**Point defects in crystals that contain aluminium and their maximum gap near the Fermi level and distance to the site's neighbours**

For 15 point defects in crystals that contain aluminium, the table gives maximum gap near the Fermi level and distance to the site's neighbours. The values come from PBEsol calculations run in VASP.

| crystal | crystal structure | defect | max. gap near the Fermi level (eV) | mean distance to neighbours (Å) |
|---|---|---|---|---|
| AlAs | Cmc2_1 | Hg-doped, −1% biaxial strain in the (10-10) plane, cell of 32 atoms | 1.3 | 2.592 |
| AlAgSiO4 | I-4 | B-doped, cell of 35 atoms | 2.1 | 1.480 |
| Al2GaN3 | Cmc2_1 | Pb-doped, cell of 24 atoms | 1.7 | 2.223 |
| NbAlO4 | C2/m | Se-doped, cell of 48 atoms | 2.4 | 2.279 |
| AlGa5Sb6 | P3m1 | Si-doped, cell of 36 atoms | 0.2 | 2.419 |
| AlGaO3 | R32 | 12.5% Zn | 3.6 | 2.052 |
| AlIn4As5 | I-4m2 | 25% Mg | 0.3 | 2.638 |
| Al4GaSb3P2 | R3m | As-doped, cell of 30 atoms | 0.2 | 2.530 |
| LiAlO2 | Pna2_1 | Zn-doped, cell of 32 atoms | 4.1 | 2.084 |
| AlN | wurtzite | 25% Zn | 2.9 | 1.979 |
| Sc3AlN4 | Pmmm | O-doped, +0.75% biaxial strain in the (100) plane, cell of 32 atoms | 0.3 | 2.242 |
| Al3Sb2P | Imm2 | As-doped, cell of 30 atoms | 0.8 | 2.486 |
| AlInAsP | R3m | Mg-doped, −1.5% biaxial strain in the (0001) plane, cell of 28 atoms | 0.8 | 2.515 |
| Al3SbAsP | P3m1 | Te-doped, +2.4% biaxial strain in the (0001) plane, cell of 24 atoms | 0.8 | 2.713 |
| AlGaAsP | Pmm2 | 25% Zn | 0.9 | 2.379 |

Close in distance to the site's neighbours, at 2.279 Å and 2.242 Å, the crystals Se-doped NbAlO4 and O-doped Sc3AlN4 are far apart in maximum gap near the Fermi level, at 2.4 eV and 0.3 eV. As a rule, the entries with a larger distance to the site's neighbours are those with a smaller maximum gap near the Fermi level.

The trend does not hold for Hg-doped AlAs and O-doped Sc3AlN4. Although the distance to the site's neighbours of Hg-doped AlAs is larger (2.592 Å versus 2.242 Å), its maximum gap near the Fermi level is larger (1.3 eV versus 0.3 eV). For the 4 entries that contain oxygen, the mean maximum gap near the Fermi level comes to 3.0 eV, while the rest come to 0.9 eV.